### Calculated volume per atom, Fermi velocity and lattice parameter c of crystals of space group R-3m

Listed here are 7 crystals of space group R-3m together with their volume per atom, Fermi velocity and lattice parameter c. The calculations used revPBE as implemented in VASP 6.6.1.

```
crystal  volume per atom (Å³)  mean Fermi velocity (×10⁵ m/s)    c (Å)
Zr2SiC                  16.40                            5.49  20.1536
Ta2SiC                  14.31                            5.06  19.8830
TiSnC2                  12.11                            4.95  15.8065
W2SiC                   13.02                            4.87  20.2562
Nb2SiC                  14.56                            4.44  19.5970
SiSn                    28.40                            4.30  21.5925
V2SiC                   11.75                            2.76  19.2081
```

On the whole, lattice parameter c follows volume per atom: where the volume per atom is larger, the lattice parameter c tends to be larger. Compare Nb2SiC with W2SiC. Nb2SiC has the larger volume per atom, 14.56 Å³ against 13.02 Å³, and still its lattice parameter c of 19.5970 Å is smaller than the 20.2562 Å of W2SiC. V2SiC 11.75 Å³, Nb2SiC 14.56 Å³, Ta2SiC 14.31 Å³: one element steps down its group, yet the volume per atom does not move steadily either way.